## Calculated gap between filled and empty levels and maximum atomic spin moment for point defects in crystals that contain oxygen

Below are the gap between filled and empty levels and maximum atomic spin moment of 16 point defects in crystals that contain oxygen, all calculated with r2SCAN in the unnamed code. All structures had been relaxed beforehand with PBE.

```
crystal       crystal structure                                      defect  gap between filled and empty levels (eV)  max. spin moment of an atom (μB)
MgSeO4                     Cmcm                   V-doped, cell of 36 atoms                                     0.071                             0.217
SiO2                         P1                  Al-doped, cell of 48 atoms                                     0.254                             0.315
Hf2SiSnO8                 I-4m2  Hf vacancy (4-fold site), cell of 47 atoms                                     0.000                             0.396
TaNbO5                   P2_1/m                   P-doped, cell of 28 atoms                                     1.307                             0.429
Mg4ZnO5                    R-3m                   N-doped, cell of 40 atoms                                     0.000                             0.496
PbSbClO2                   Cmcm                  Cu-doped, cell of 30 atoms                                     1.411                             0.650
ScAgO2                 P6_3/mmc         Ag-on-Sc antisite, cell of 32 atoms                                     0.303                             0.662
La2O3                     P-3m1                                     16.7% P                                     0.000                             0.665
ZrHfTi2O8                   I-4  Ti vacancy (site 2 of 2), cell of 23 atoms                                     0.779                             0.713
La4Ti5Te3O24                 P1  Ti vacancy (site 1 of 5), cell of 35 atoms                                     0.030                             0.722
Y2O3                       C2/m   Y vacancy (site 2 of 3), cell of 29 atoms                                     0.000                             0.732
Li2TaNbO6                    R3                Nb vacancy, cell of 39 atoms                                     0.000                             0.909
NaCo5O3F5                    Cm            H interstitial, cell of 29 atoms                                     0.000                             2.511
NaMnO2                     P2/c            O interstitial, cell of 33 atoms                                     1.882                             3.212
FeBiSO2                    P4mm         Fe-on-Bi antisite, cell of 30 atoms                                     1.008                             3.771
NbFeO4                    I-4m2                  Mn-doped, cell of 48 atoms                                     0.764                             3.849
```

- In terms of maximum atomic spin moment, the range runs from 0.217 μB for V-doped MgSeO4 up to 3.849 μB for Mn-doped NbFeO4.
- No clear link shows up between the maximum atomic spin moment and the gap between filled and empty levels in this set.
- With 0.650 μB for Cu-doped PbSbClO2 and 0.662 μB for the Ag-on-Sc antisite in ScAgO2, the maximum atomic spin moment is close, but the gap between filled and empty levels comes out at 1.411 eV and 0.303 eV respectively.